6 crystals that contain tantalum are listed below with their formation energy and mean nearest-neighbour distance. All values were calculated with MACE-MPA-0 in MACE.

```
crystal     structure  formation energy (eV/atom)  mean nearest-neighbour distance (Å)
TaMo3          P4/mmm                     -0.1109                                 2.77
Ti2TaNbRu4     P4/mmm                     -0.5279                                 2.67
Ta5Si3         I4/mcm                     -0.6202                                 2.56
Ba2LaTaO6      P4/mmm                     -3.0296                                 2.29
TaNb3N4            C2                     -0.9895                                 2.22
K2TaNbO6          R3m                     -2.7088                                 2.11
```

In most cases, the mean nearest-neighbour distance is larger where the formation energy is higher. TaNb3N4 has a higher formation energy than Ba2LaTaO6 (-0.9895 eV/atom against -3.0296 eV/atom). Its mean nearest-neighbour distance is nevertheless smaller: 2.22 Å against 2.29 Å.